**Band gap and lattice parameter a across a set of crystals of space group P-4m2**

The workflow computed band gap and lattice parameter a for 8 crystals of space group P-4m2. It used revPBE as the method and VASP 6.6.1 as the program. The results are collected in the following table. The chemical formula alone gives the mean atomic mass. It is listed for reference, not as a calculated result.

| crystal | band gap (eV) | mean atomic mass (u) | a (Å) |
|---|---|---|---|
| Ca2MgGe2Pb | 0.0 | 76 | 5.096 |
| Al2SbAs | 0.7 | 63 | 4.253 |
| TiNbAl4Ru2 | 0.0 | 56 | 4.064 |
| Si7Ge | 0.6 | 34 | 3.909 |
| TiNbAl4CuRu | 0.0 | 52 | 3.907 |
| TiNbAl4Cu2 | 0.0 | 47 | 3.819 |
| ScNbO4 | 1.8 | 34 | 3.555 |
| NbAlO4 | 2.0 | 31 | 3.438 |

Of all crystals in the table, Ca2MgGe2Pb has the largest lattice parameter a, with 5.096 Å. NbAlO4 has the smallest, with 3.438 Å. As a rule, the lattice parameter a is larger in crystals whose mean atomic mass is higher. TiNbAl4Cu2 and Si7Ge are an example of an exception. Although the mean atomic mass of TiNbAl4Cu2 is higher, at 47 u against 34 u, its lattice parameter a is smaller, at 3.819 Å against 3.909 Å. Of the crystals in the table, 5 contain niobium. Their mean lattice parameter a is 3.757 Å. For the rest the mean is 4.419 Å.

revPBE usually gives band gaps that are smaller than measured ones.